**Electron affinity, ionisation energy and minimum direct gap across films that contain aluminium**

For 7 films that contain aluminium, the electron affinity, ionisation energy and minimum direct gap were calculated with HSE06@PBE, using GPAW. The results are collected in the table that follows. The atomic positions and cell shapes come from a prior relaxation at the PBEsol level.

| crystal | crystal structure | film | electron affinity (eV) | ionisation energy (eV) | minimum direct gap (eV) |
|---|---|---|---|---|---|
| AlBiO3(11-20) | R3c | 8.0 Å | 3.3 | 6.577 | 3.388 |
| AlGa2N3(010) | Imm2 | 9.5 Å | 3.4 | 6.768 | 3.468 |
| AlGa2In3P6(100) | C2 | 18.0 Å | 3.9 | 5.747 | 1.859 |
| Al2Ga2P2NCl3(100) | – | 10 Å, N at the surface | 4.0 | 7.027 | 3.043 |
| AlGa2InO6(100) | – | 13 Å, Al at the surface | 4.2 | 7.880 | 3.669 |
| AlP(110) | – | 12 Å, P at the surface | 4.3 | 6.211 | 2.437 |
| Al4GaP5(100) | I-4 | 4.3 Å | 4.9 | 6.191 | 1.275 |

Of all the entries, AlGa2InO6(100) shows the largest minimum direct gap and Al4GaP5(100) the smallest: 3.669 eV against 1.275 eV. Crystals with a larger minimum direct gap tend, on the whole, to have a higher ionisation energy as well. The tendency does not hold everywhere. For AlBiO3(11-20), the minimum direct gap is 3.388 eV, above the 3.043 eV of Al2Ga2P2NCl3(100), but the ionisation energy of AlBiO3(11-20), 6.577 eV, is lower than that of Al2Ga2P2NCl3(100), 7.027 eV. Averaged over the 4 crystals that contain phosphorus, the minimum direct gap is 2.154 eV. For the remainder, the average is 3.508 eV.